### A table of formation energy, mean nearest-neighbour distance and density for crystals of space group Fmmm

Here we have 16 crystals of space group Fmmm, and for each one the formation energy, mean nearest-neighbour distance and density were calculated with PET-OMat-S, using UPET.

```
crystal        formation energy (eV/atom)  mean nearest-neighbour distance (Å)  density (g/cm³)
CaSbI                             -0.8910                                3.037             4.74
CaPI                              -0.7995                                2.748             3.55
Hf3Co4Ni2Si6                      -0.7466                                2.366             8.73
Rb2Pt3S4                          -0.7196                                2.658             6.14
Al2Ni3Pt3                         -0.6123                                2.624            12.77
Ti6TaNbSi8                        -0.4716                                2.598             5.42
Hf3TiSi2Ge2                       -0.4493                                2.702             9.19
NbMnB                             -0.1802                                2.318             7.59
Mn3ZnGa2Co2N2                     -0.1366                                2.064             7.56
TaMo2                             -0.0827                                2.726            12.49
TaW4                              -0.0450                                2.752            18.43
NbW4                              -0.0296                                2.751            16.64
Nb2W                              -0.0103                                2.796            11.70
WMo2                              -0.0044                                2.741            13.06
W3Mo2                             -0.0023                                2.744            15.41
CoRu2                              0.4456                                2.549            10.80
```

- Looking across the table, a higher formation energy tends to come with a higher density.
- An exception is CoRu2: its formation energy is higher than that of TaW4 (0.4456 eV/atom against -0.0450 eV/atom), yet its density is lower (10.80 g/cm³ against 18.43 g/cm³).
- Comparing Mn3ZnGa2Co2N2 with Al2Ni3Pt3 gives another case that breaks the pattern, since Mn3ZnGa2Co2N2 has the higher formation energy, -0.1366 eV/atom compared with -0.6123 eV/atom, and yet its density of 7.56 g/cm³ is lower than the 12.77 g/cm³ of Al2Ni3Pt3.